## Calculated volume per atom and formation energy of crystals that contain silicon

Below are 11 crystals that contain silicon with their volume per atom and formation energy. All values were calculated with PW91 using SIESTA. As usual with PW91, the volumes are likely slightly larger than measured and the densities slightly lower.

```
crystal,structure,volume per atom (Å³),formation energy (eV/atom)
SiC,R3m,10.7,-0.258
Si3N4,P31c,10.8,-1.218
WSiC2,P3m1,11.9,0.183
SiO2,P3_221,12.8,-2.743
RuSi,R-3m,13.5,-0.356
TiWSi4,F222,14.0,-0.404
Si3SnO8,C2,14.7,-2.356
Li18Si5Ge3,P3m1,15.5,-0.310
PdSi,rock salt,16.4,-0.084
PdSiGe,P4/nmm,17.1,0.066
SrAl2Si2,P-3m1,22.9,-0.363
```

Knowing the formation energy of a crystal here doesn't tell you much about its volume per atom. SrAl2Si2 comes out on top for volume per atom with 22.9 Å³, while SiC sits at the bottom with 10.7 Å³.